Work function and density of states near the Fermi level for a set of films that contain silicon

The table below lists the work function and density of states near the Fermi level of 10 films that contain silicon. All values were calculated with WC in GPAW 26.7.0. We took the structures as relaxed with r2SCAN and did not relax them again.

| crystal | crystal structure | film | work function (eV) | DOS within 0.2 eV of the Fermi level (states/eV per atom) |
|---|---|---|---|---|
| Si3C(11-20) | P3m1 | 10.1 Å | 4.60 | 0.143 |
| BaMgSi(100) | P4/nmm | 6.9 Å | 3.13 | 0.432 |
| PdPtSi2(010) | Pmc2_1 | 12.0 Å | 4.84 | 0.452 |
| SrAlSi(11-20) | P-6m2 | 8.5 Å | 3.69 | 0.477 |
| TiIrSi2(001) | P2_1/m | 18.1 Å | 4.91 | 0.538 |
| W2MoSi6(100) | C2/m | 7.8 Å | 4.50 | 0.569 |
| CaSi2(11-20) | R-3m | 7.6 Å | 3.54 | 0.597 |
| FeSi2(110) | fluorite | 5.7 Å | 4.83 | 0.703 |
| TiSi(010) | Cmmm | 10.3 Å | 3.68 | 0.715 |
| Ti2SiGe(010) | C2/m | 9.1 Å | 4.12 | 0.902 |

For this set of crystals, the density of states near the Fermi level does not follow the work function in any obvious way.